### Computed values for crystals of space group P2_13: elastic constant C44 and lattice parameter a

With PBEsol in VASP, the elastic constant C44 and lattice parameter a were calculated for 11 crystals of space group P2_13. The results are listed in the table.

```
crystal	C44 (GPa)	a (Å)
OsSi	158.6	4.75
SnSO	19.0	5.73
FeSi	161.5	4.41
AlPt	77.9	4.87
PdAsS	35.8	5.93
AlCo	85.1	4.55
PdSi	42.2	4.82
CoGe	96.7	4.57
ReSi	157.0	4.76
PdBiSe	27.0	6.43
IrSi	95.7	4.73
```

A tendency is seen between lattice parameter a and elastic constant C44. Where the lattice parameter a is larger, the elastic constant C44 is mostly lower. Against this tendency, the elastic constant C44 of OsSi (158.6 GPa) is higher than that of AlCo (85.1 GPa), although OsSi has a larger lattice parameter a (4.75 Å against 4.55 Å). The same kind of deviation is also seen when ReSi is compared with IrSi. A larger lattice parameter a is computed for ReSi (4.76 Å against 4.73 Å). Even so, a higher elastic constant C44 is computed for ReSi (157.0 GPa) than for IrSi (95.7 GPa). The elastic constant C44 ranges from 19.0 GPa for SnSO to 161.5 GPa for FeSi. The lattice parameter a is almost equal for OsSi (4.75 Å) and PdSi (4.82 Å). The elastic constant C44, however, is 158.6 GPa for OsSi and 42.2 GPa for PdSi. A mean elastic constant C44 of 35.0 GPa is obtained for the 3 crystals that contain palladium. The remaining crystals give 106.4 GPa.